Results for crystals that contain calcium: formation energy and mean nearest-neighbour distance

The following table contains the calculated formation energy and mean nearest-neighbour distance for 11 crystals that contain calcium. All values were obtained with r2SCAN in VASP 6.6.1.

```
crystal	structure	formation energy (eV/atom)	mean nearest-neighbour distance (Å)
CaSn3	Cu3Au type	-0.35	3.353
SrCaInPd2	Cc	-0.73	2.898
Ca3MgTe8	R-3	-1.08	2.892
BaCaPd4Sb4	I4/mmm	-0.70	2.869
CaAuGe	P-62m	-0.63	2.806
CaZn2	P6/mmm	-0.28	2.770
CaSe2	I4/mmm	-1.35	2.638
Ca3ZrSn2O9	Cmmm	-2.74	2.140
BaCa2Ti3O9	Cmmm	-3.43	2.093
SrCaGaSbO6	I-4	-2.51	2.083
SrCaTi2O6	Imm2	-3.48	2.039
```

Among these crystals, the formation energy reached its maximum of -0.28 eV/atom for CaZn2 and its minimum of -3.48 eV/atom for SrCaTi2O6. When the crystals were compared pairwise, the one with the higher formation energy usually also had the larger mean nearest-neighbour distance. An exception was CaZn2, whose formation energy of -0.28 eV/atom exceeded the -0.73 eV/atom of SrCaInPd2, while its mean nearest-neighbour distance of 2.770 Å was smaller than the 2.898 Å of SrCaInPd2. The mean formation energy was -3.04 eV/atom among the 4 crystals that contain oxygen and -0.73 eV/atom among those that did not.